Values of formation energy and volume per atom in crystals that contain antimony

For 12 crystals that contain antimony, we calculated the formation energy and volume per atom with PBE+D4, using VASP. The results are collected in the table below. The mean atomic mass is not produced by the calculations but is fixed by the formula.

| crystal | formation energy (eV/atom) | mean atomic mass (u) | volume per atom (Å³) |
|---|---|---|---|
| RbLi2Sb (Heusler) | -0.38 | 55.3 | 24.867 |
| AlSb (Pa-3) | 0.00 | 74.4 | 26.354 |
| Bi2Sb4Te5Se (P3m1) | -0.16 | 135.2 | 31.141 |
| BiSb (P2/m) | 0.01 | 165.4 | 32.446 |
| BiSb (rock salt) | 0.02 | 165.4 | 31.194 |
| Sb2Te2Se (R3m) | -0.18 | 115.5 | 29.584 |
| Na2Sr6BiSbO12 (R-3) | -2.33 | 49.7 | 15.128 |
| Cu2SbI (P3m1) | 0.02 | 93.9 | 25.561 |
| CsLi2Sb (Heusler) | -0.30 | 67.1 | 27.545 |
| Li2CuSb (Heusler) | -0.26 | 49.8 | 15.298 |
| AlSb (zinc blende) | -0.08 | 74.4 | 29.130 |
| Bi5SbTe5Se (P3m1) | -0.20 | 157.0 | 32.399 |

On the whole, the mean atomic mass rises with the formation energy. The trend does not hold for AlSb (Pa-3) and Bi5SbTe5Se. Although the formation energy of AlSb (Pa-3) is higher (0.00 eV/atom versus -0.20 eV/atom), its mean atomic mass (74.4 u) is lower than that of Bi5SbTe5Se (157.0 u).